This table covers 14 films that contain aluminium. Their electron affinity and ionisation energy were calculated with PBE using Quantum ESPRESSO 7.5.

| crystal | crystal structure | film | electron affinity (eV) | ionisation energy (eV) |
|---|---|---|---|---|
| CaLaAlO4(100) | I4mm | 5.6 Å | 1.936 | 3.97 |
| CaAl2Ge2(10-11) | P-3m1 | 6.5 Å | 4.115 | 4.21 |
| Al3Ga3Sb3As2P(10-10) | P31m | 18.8 Å | 4.017 | 4.52 |
| AlGa4SbAs4(100) | Imm2 | 6.2 Å | 4.705 | 4.72 |
| AlGaAsN(11-20) | R3m | 7.1 Å | 4.076 | 4.84 |
| AlGa4Sb5(11-20) | R3m | 4.4 Å | 3.857 | 4.88 |
| Al3GaSb2P2(11-20) | R3m | 10.4 Å | 4.327 | 4.97 |
| AlIn4As4P(11-20) | R3m | 8.6 Å | 4.035 | 5.06 |
| Al2PN(11-20) | R3m | 7.0 Å | 3.936 | 5.29 |
| AlGa2P3(11-20) | P3m1 | 9.7 Å | 4.424 | 5.47 |
| Ga3AlN4(010) | Cm | 4.8 Å | 4.127 | 5.52 |
| Al4InAs2P3(11-20) | R3m | 4.0 Å | 3.689 | 5.76 |
| ScAl2Ga3N6(10-10) | P31m | 14.6 Å | 3.679 | 5.91 |
| TaAlO4(001) | C2/m | 6.2 Å | 2.451 | 6.81 |

- In this set the ionisation energy is highest for TaAlO4(001) (6.81 eV) and lowest for CaLaAlO4(100) (3.97 eV).
- In this set, the ionisation energy does not follow the electron affinity in any recognizable way.
- Similar electron affinity does not imply similar ionisation energy: CaAl2Ge2(10-11) (4.115 eV, 4.21 eV) and Ga3AlN4(010) (4.127 eV, 5.52 eV) show this.